For 15 point defects in crystals that contain oxygen I have computed the substitution energy and maximum atomic spin moment with PBEsol, using the unnamed plane-wave code. The results are collected in the table below.

```
crystal,crystal structure,defect,substitution energy (eV),max. spin moment of an atom (μB)
NiMoO4,P2/c,"Ga-doped, cell of 24 atoms",-2.5,1.3
Nb2Cu3O8,P-1,"W-doped, cell of 26 atoms",1.0,0.6
MnInO3,P6_3/mmc,"Cd-doped, cell of 30 atoms",1.3,3.0
Ge2SnO6,C2/c,"Ga-doped, cell of 36 atoms",1.7,0.2
LaYNb2O8,C2,"Ti-doped, cell of 24 atoms",1.7,0.1
Ta3VO10,Amm2,"Mo-doped, cell of 42 atoms",2.6,0.5
TiZnO3,R-3,"Ag-doped, cell of 40 atoms",3.7,0.4
InGaZnO4,R3m,"Cd-doped, cell of 28 atoms",3.9,0.2
LiTaO3,R3c,"Cd-doped, cell of 40 atoms",4.0,0.1
Ga4CdO7,C2/c,"Ni-doped, cell of 24 atoms",4.0,1.8
NbAlO4,Pbcn,"N-doped, cell of 48 atoms",5.1,0.5
ZrO2,Pca2_1,"N-doped, cell of 24 atoms",5.3,0.6
MgO,rock salt,"N-doped, cell of 32 atoms",6.1,0.5
MgMoO4,C2/m,"Ag-doped, cell of 24 atoms",6.6,0.4
Al2O3,R-3c,"Ru-doped, cell of 70 atoms",7.1,0.7
```

For these crystals, substitution energy and maximum atomic spin moment seem to vary independently of one another.